Calculations with LDA in FLEUR gave the Fermi velocity and density of states near the Fermi level of the 11 crystals of space group Cmmm in this table. Structures: relaxed with PBE before the calculations reported here. The mean atomic mass needs no calculation of the crystal. The formula gives it.

<table>
<tr><th>crystal</th><th>mean atomic mass (u)</th><th>mean Fermi velocity (×10⁵ m/s)</th><th>DOS within 0.2 eV of the Fermi level (states/eV per atom)</th></tr>
<tr><td>TaAl</td><td>104.0</td><td>5.6</td><td>0.356</td></tr>
<tr><td>Ta2AlGa</td><td>114.7</td><td>5.5</td><td>0.416</td></tr>
<tr><td>TaSi</td><td>104.5</td><td>8.1</td><td>0.425</td></tr>
<tr><td>HfSi</td><td>103.3</td><td>4.9</td><td>0.475</td></tr>
<tr><td>ZrSi</td><td>59.7</td><td>4.3</td><td>0.484</td></tr>
<tr><td>AlCu2Ir</td><td>86.6</td><td>4.1</td><td>0.569</td></tr>
<tr><td>VSi</td><td>39.5</td><td>4.4</td><td>0.738</td></tr>
<tr><td>HfMo</td><td>137.2</td><td>5.3</td><td>1.081</td></tr>
<tr><td>TaNb</td><td>136.9</td><td>5.3</td><td>1.449</td></tr>
<tr><td>Ni3Pd</td><td>70.6</td><td>2.5</td><td>1.659</td></tr>
<tr><td>TaV</td><td>115.9</td><td>4.0</td><td>1.723</td></tr>
</table>

Where the Fermi velocity is higher, the density of states near the Fermi level tends to be lower. TaNb and ZrSi go against it. Although the Fermi velocity of TaNb (5.3 ×10⁵ m/s) is higher than that of ZrSi (4.3 ×10⁵ m/s), its density of states near the Fermi level (1.449 states/eV per atom) is higher than the 0.484 states/eV per atom of ZrSi. Those that contain tantalum, 5 in all, average 5.7 ×10⁵ m/s in Fermi velocity. The remaining crystals average 4.2 ×10⁵ m/s.